## A table of lattice parameter b and Poisson's ratio for crystals of space group Cmmm that contain oxygen

Below are 7 crystals of space group Cmmm that contain oxygen. For each one the table gives the lattice parameter b and Poisson's ratio, as calculated with PBE in Quantum ESPRESSO.

```
crystal,b (Å),Poisson's ratio
BiVO4,7.1315,0.3260
TiSnO4,6.7169,0.2803
HfGeO4,6.7133,0.2754
GeSnO4,6.6430,0.2721
TiGeO4,6.5066,0.2579
TiSiO4,6.3621,0.2455
SiGeO4,6.2063,0.2247
```

Of all entries, BiVO4 has the highest Poisson's ratio at 0.3260, and SiGeO4 has the lowest Poisson's ratio at 0.2247. If you sort by Poisson's ratio or by lattice parameter b, you get the same list of crystals from top to bottom.